Values of Poisson's ratio, transverse speed of sound and lattice parameter c are given for 8 crystals of space group C222 that contain gold. They were obtained from PET-MAD-S 1.6 calculations run in UPET.

```
crystal      Poisson's ratio  transverse speed of sound (km/s)  c (Å)
In8CuAu               0.4127                               1.1   6.26
AuPdPb8               0.3881                               0.9   6.83
AuPdSn8               0.3425                               1.5   6.49
Sr2Au3PdGe4           0.3410                               1.7   6.37
Sr2AuPd3Ge4           0.3256                               1.9   6.30
Ca2Au3PdSi4           0.3210                               2.2   6.06
AuPtSn8               0.3205                               1.6   6.50
Ca2AuPd3Si4           0.3163                               2.5   5.97
```

A higher transverse speed of sound mostly goes with a smaller lattice parameter c in these crystals. An exception is Sr2Au3PdGe4: its transverse speed of sound is higher than that of In8CuAu (1.7 km/s against 1.1 km/s), yet its lattice parameter c is larger (6.37 Å against 6.26 Å). No crystal in the table exceeds AuPdPb8 in lattice parameter c (6.83 Å), and none falls below Ca2AuPd3Si4 (5.97 Å).